## Surface energy, mean nearest-neighbour distance and density of states near the Fermi level of films that contain platinum

Listed below are the surface energy, mean nearest-neighbour distance and density of states near the Fermi level of 17 films that contain platinum. All values were calculated with PBE using Quantum ESPRESSO.

```json
[
  {"crystal": "PdPtGe2(010)", "crystal structure": "Pmn2_1", "film": "17.4 Å", "surface energy (J/m²)": 1.285, "mean nearest-neighbour distance (Å)": 2.52, "DOS within 0.2 eV of the Fermi level (states/eV per atom)": 0.38},
  {"crystal": "Al3CuPt(11-20)", "crystal structure": "P3m1", "film": "8.5 Å", "surface energy (J/m²)": 1.176, "mean nearest-neighbour distance (Å)": 2.50, "DOS within 0.2 eV of the Fermi level (states/eV per atom)": 0.31},
  {"crystal": "PtIrSi2(001)", "crystal structure": "P2_1/m", "film": "12.2 Å", "surface energy (J/m²)": 1.847, "mean nearest-neighbour distance (Å)": 2.41, "DOS within 0.2 eV of the Fermi level (states/eV per atom)": 0.31},
  {"crystal": "NiPtGe2(010)", "crystal structure": "Pmc2_1", "film": "6.1 Å", "surface energy (J/m²)": 1.533, "mean nearest-neighbour distance (Å)": 2.42, "DOS within 0.2 eV of the Fermi level (states/eV per atom)": 0.63},
  {"crystal": "PtSb2(001)", "crystal structure": "Pa-3", "film": "9.8 Å", "surface energy (J/m²)": 0.698, "mean nearest-neighbour distance (Å)": 2.65, "DOS within 0.2 eV of the Fermi level (states/eV per atom)": 0.37},
  {"crystal": "NiPtSi2(100)", "crystal structure": "Pmn2_1", "film": "5.3 Å", "surface energy (J/m²)": 1.550, "mean nearest-neighbour distance (Å)": 2.31, "DOS within 0.2 eV of the Fermi level (states/eV per atom)": 0.46},
  {"crystal": "Pt2Si3(0001)", "crystal structure": "P6_3/mmc", "film": "18.1 Å", "surface energy (J/m²)": 1.113, "mean nearest-neighbour distance (Å)": 2.46, "DOS within 0.2 eV of the Fermi level (states/eV per atom)": 0.32},
  {"crystal": "Pt3Ir(110)", "crystal structure": "P4/mmm", "film": "5.9 Å", "surface energy (J/m²)": 2.027, "mean nearest-neighbour distance (Å)": 2.70, "DOS within 0.2 eV of the Fermi level (states/eV per atom)": 1.62},
  {"crystal": "CuPt(11-20)", "crystal structure": "R-3m", "film": "8.2 Å", "surface energy (J/m²)": 1.927, "mean nearest-neighbour distance (Å)": 2.61, "DOS within 0.2 eV of the Fermi level (states/eV per atom)": 0.86},
  {"crystal": "PdPtSi2(010)", "crystal structure": "Pmc2_1", "film": "12.1 Å", "surface energy (J/m²)": 1.878, "mean nearest-neighbour distance (Å)": 2.42, "DOS within 0.2 eV of the Fermi level (states/eV per atom)": 0.48},
  {"crystal": "PtMo(100)", "crystal structure": "Pmma", "film": "4.5 Å", "surface energy (J/m²)": 2.175, "mean nearest-neighbour distance (Å)": 2.62, "DOS within 0.2 eV of the Fermi level (states/eV per atom)": 1.26},
  {"crystal": "AlPt(110)", "crystal structure": "CsCl type", "film": "19.7 Å", "surface energy (J/m²)": 0.968, "mean nearest-neighbour distance (Å)": 2.64, "DOS within 0.2 eV of the Fermi level (states/eV per atom)": 0.35},
  {"crystal": "Ni2Pt(010)", "crystal structure": "P2_1/m", "film": "5.3 Å", "surface energy (J/m²)": 2.094, "mean nearest-neighbour distance (Å)": 2.46, "DOS within 0.2 eV of the Fermi level (states/eV per atom)": 1.94},
  {"crystal": "Al3Pt2(10-10)", "crystal structure": "P-3m1", "film": "3.7 Å", "surface energy (J/m²)": 1.848, "mean nearest-neighbour distance (Å)": 2.48, "DOS within 0.2 eV of the Fermi level (states/eV per atom)": 0.56},
  {"crystal": "La2AlPtSi2(100)", "crystal structure": "Imm2", "film": "6.4 Å", "surface energy (J/m²)": 1.261, "mean nearest-neighbour distance (Å)": 2.70, "DOS within 0.2 eV of the Fermi level (states/eV per atom)": 0.81},
  {"crystal": "PtIrGe2(010)", "crystal structure": "Pmc2_1", "film": "6.3 Å", "surface energy (J/m²)": 1.639, "mean nearest-neighbour distance (Å)": 2.43, "DOS within 0.2 eV of the Fermi level (states/eV per atom)": 0.42},
  {"crystal": "Ti2ZnPt(110)", "crystal structure": "P4mm", "film": "4.6 Å", "surface energy (J/m²)": 1.447, "mean nearest-neighbour distance (Å)": 2.60, "DOS within 0.2 eV of the Fermi level (states/eV per atom)": 1.02}
]
```

The surface energy mostly increases along with the density of states near the Fermi level. La2AlPtSi2(100) does not follow this tendency. Compared with PtIrSi2(001), it has the higher density of states near the Fermi level (0.81 states/eV per atom against 0.31 states/eV per atom), but the lower surface energy (1.261 J/m² against 1.847 J/m²). The surface energy ranges from 0.698 J/m² for PtSb2(001) to 2.175 J/m² for PtMo(100).